### Calculated mean nearest-neighbour distance and density for crystals that contain arsenic

The table below lists the mean nearest-neighbour distance and density of 8 crystals that contain arsenic, all calculated with SevenNet-l3i5+D3(BJ) in SevenNet 0.13.0.

| crystal | structure | mean nearest-neighbour distance (Å) | density (g/cm³) |
|---|---|---|---|
| Cd2AsBr | R3m | 2.630 | 5.145 |
| Ga3InSbAs3 | Cm | 2.504 | 5.432 |
| MgSiAs2 | I-42d | 2.421 | 3.630 |
| AlGa2As3 | I-4m2 | 2.458 | 4.714 |
| AlIn6Sb3As4 | Imm2 | 2.673 | 5.388 |
| AlIn2AsP2 | Cm | 2.447 | 4.422 |
| GaInAs2 | P-4m2 | 2.525 | 5.399 |
| NaAs3H2O9 | P-1 | 1.569 | 3.703 |

Of all the crystals here, MgSiAs2 has the lowest density, 3.630 g/cm³, and Ga3InSbAs3 the highest, 5.432 g/cm³. Crystals with a higher density mostly have a larger mean nearest-neighbour distance as well, though not in every case. Compare Ga3InSbAs3 and Cd2AsBr: Ga3InSbAs3 has a density of 5.432 g/cm³ and Cd2AsBr one of 5.145 g/cm³, so Ga3InSbAs3 has the higher density. Its mean nearest-neighbour distance is smaller, though: 2.504 Å for Ga3InSbAs3, 2.630 Å for Cd2AsBr.